# Worked example: elastic constant C11 and elastic constant C44 of crystals of space group R-3

Here are 13 crystals of space group R-3 together with their elastic constant C11 and elastic constant C44. These values are calculated, not measured: the method is SevenNet-0, and the program is SevenNet 0.13.0.

| crystal | C11 (GPa) | C44 (GPa) |
|---|---|---|
| ScAlO3 | 330 | 97.8 |
| YAlO3 | 276 | 71.9 |
| AlInO3 | 307 | 66.9 |
| MgMnO3 | 253 | 58.5 |
| CaSnO3 | 215 | 50.9 |
| TaSn2BiO6 | 133 | 43.8 |
| MnSiO3 | 364 | 42.5 |
| LaTaSn2O6 | 97 | 38.8 |
| La3LuO6 | 191 | 38.7 |
| La2ScAlO6 | 262 | 36.0 |
| La2TiPbO6 | 194 | 26.8 |
| La3Au4 | 89 | 16.2 |
| RbAuC2N2 | 10 | 2.7 |

Now compare elastic constant C44 with elastic constant C11. On the whole, the crystals with a higher elastic constant C44 are also the ones whose elastic constant C11 is higher. Compare TaSn2BiO6 and La2ScAlO6. TaSn2BiO6 has the higher elastic constant C44, 43.8 GPa against 36.0 GPa. But its elastic constant C11, 133 GPa, is lower than the 262 GPa of La2ScAlO6. The same kind of exception turns up again for YAlO3 and MnSiO3. Here YAlO3 has the higher elastic constant C44, 71.9 GPa against 42.5 GPa for MnSiO3, yet its elastic constant C11 of 276 GPa is lower than the 364 GPa found for MnSiO3. If we sort by elastic constant C44, ScAlO3 comes out on top with 97.8 GPa and RbAuC2N2 ends up last with 2.7 GPa. Among the crystals, 4 contain aluminium. Their elastic constant C44 averages 68.2 GPa, and that of the other crystals averages 35.4 GPa.

Calculations like these do not show whether all of these crystals can be made, and some of them exist only on paper.